The table below has 17 crystals of two elements in it. The columns are Young's modulus, elastic constant C33, Poisson's ratio and density of states near the Fermi level. None of it is measured. It all comes from PBEsol runs in the unnamed plane-wave code.

| crystal | structure | Young's modulus (GPa) | C33 (GPa) | Poisson's ratio | DOS within 0.2 eV of the Fermi level (states/eV per atom) |
|---|---|---|---|---|---|
| V6Mo | R-3 | 144.0 | 277.0 | 0.39 | 1.4 |
| Ni8W | I4/mmm | 272.4 | 331.4 | 0.32 | 1.2 |
| PaSb2 | P4/nmm | 117.0 | 140.5 | 0.29 | 1.2 |
| TiMo2 | CdI2 type | 195.6 | 274.1 | 0.35 | 1.0 |
| Sc3S2 | R-3m | 122.0 | 154.8 | 0.27 | 1.0 |
| Mn2Al | I4/mmm | 353.8 | 302.3 | 0.24 | 0.9 |
| CuIr | P-3m1 | 287.7 | 395.9 | 0.31 | 0.9 |
| V3Mo2 | R-3m | 205.6 | 289.3 | 0.35 | 0.9 |
| Cr3B2 | P4/mbm | 532.2 | 547.3 | 0.22 | 0.8 |
| ScCu | CsCl type | 114.1 | 168.3 | 0.31 | 0.7 |
| Hf2C | CdI2 type | 178.7 | 273.3 | 0.29 | 0.7 |
| PaPt3 | P6_3/mmc | 181.4 | 314.0 | 0.37 | 0.5 |
| ZrSe | NiAs type | 198.6 | 261.9 | 0.25 | 0.4 |
| Al2Au | CdI2 type | 117.8 | 253.2 | 0.31 | 0.3 |
| SiC | I-4m2 | 118.6 | 374.1 | 0.39 | 0.2 |
| AlI | NiAs type | 19.0 | 51.9 | 0.23 | 0.2 |
| Ge3Sn | P-4m2 | 89.6 | 94.4 | 0.24 | 0.1 |

For the elastic constant C33, the two ends are Cr3B2 at 547.3 GPa and AlI at 51.9 GPa. Now compare the elastic constant C33 with the Young's modulus. A higher elastic constant C33 mostly comes with a higher Young's modulus. Here's an exception. The elastic constant C33 of SiC, 374.1 GPa, is higher than the 261.9 GPa of ZrSe. Even so, the Young's modulus of SiC is lower: 118.6 GPa, where ZrSe has 198.6 GPa.